Calculated density of states near the Fermi level, volume per atom and density for crystals that contain nickel

For 11 crystals that contain nickel, the density of states near the Fermi level, volume per atom and density were calculated with PBEsol using VASP, and the results are collected below. The mean atomic mass needs no calculation, since the formula alone fixes it.

| crystal | structure | DOS within 0.2 eV of the Fermi level (states/eV per atom) | volume per atom (Å³) | density (g/cm³) | mean atomic mass (u) |
|---|---|---|---|---|---|
| CoNiB2 | Pmn2_1 | 0.45 | 7.7 | 7.505 | 34.8 |
| CoNiAs2O6 | P4mm | 0.43 | 10.5 | 5.733 | 36.3 |
| Al3FeCo2Ni2 | I4mm | 0.57 | 11.4 | 6.761 | 46.5 |
| Fe3NiPt2 | P4/mmm | 1.02 | 12.8 | 13.331 | 102.7 |
| InNi3Cu3Bi | Pm | 0.53 | 13.7 | 10.491 | 86.3 |
| Ta2CoNiSi2 | R3m | 0.51 | 14.6 | 10.170 | 89.3 |
| Ni2TeO | P3m1 | 0.91 | 14.8 | 7.341 | 65.2 |
| GdNi2 | cubic Laves | 0.49 | 14.8 | 10.290 | 91.5 |
| NiW2 | fluorite | 1.21 | 15.5 | 15.185 | 142.1 |
| NiCu4AgBi2 | Pm | 0.40 | 16.1 | 10.817 | 104.8 |
| SrTaNiAs2 | I-4m2 | 0.86 | 20.1 | 7.881 | 95.4 |

In general, where the mean atomic mass is higher, the volume per atom is larger too, with some exceptions. Fe3NiPt2 and Ni2TeO go against this: Fe3NiPt2 has a mean atomic mass of 102.7 u and Ni2TeO one of 65.2 u, but the volume per atom is 12.8 Å³ for Fe3NiPt2 and 14.8 Å³ for Ni2TeO, so that of Fe3NiPt2 is smaller. For the 4 crystals that contain cobalt, the mean volume per atom is 11.1 Å³, while the other crystals average 15.4 Å³.